We used VASP with r2SCAN to calculate the formation energy and mean nearest-neighbour distance of 10 crystals of space group Amm2, and the table summarizes what came out. Unlike the other columns, the mean atomic mass comes straight from the chemical formula and was not calculated.

```
crystal	formation energy (eV/atom)	mean atomic mass (u)	mean nearest-neighbour distance (Å)
Ca8Bi3AsO2	-1.7890	75.3	2.67
Cd4Te3Se	-0.5964	113.9	2.75
W2Mo2Si5Ge3	-0.2093	76.5	2.60
Mg2Cd2TeSeS2	-1.0568	68.0	2.54
TaNb5P6	-1.0804	69.3	2.54
Al2Ga2SbP3	-0.4626	51.0	2.40
TaW3Mo2	-0.0689	154.1	2.74
Hf3Nb5C7N	-1.0012	68.6	2.24
ZrHfNb2O8	-3.2030	48.6	2.05
SrTi3Pb2O9	-2.8822	52.6	2.02
```

Cd4Te3Se stands out with the largest mean nearest-neighbour distance, 2.75 Å, whereas the smallest value, 2.02 Å, is found for SrTi3Pb2O9. There is a general tendency for the mean nearest-neighbour distance to be larger where the mean atomic mass is higher. W2Mo2Si5Ge3 and Ca8Bi3AsO2 go against this tendency: with a mean atomic mass of 76.5 u, W2Mo2Si5Ge3 exceeds Ca8Bi3AsO2 (75.3 u) in this respect, yet its mean nearest-neighbour distance, 2.60 Å, is smaller than that of Ca8Bi3AsO2, 2.67 Å.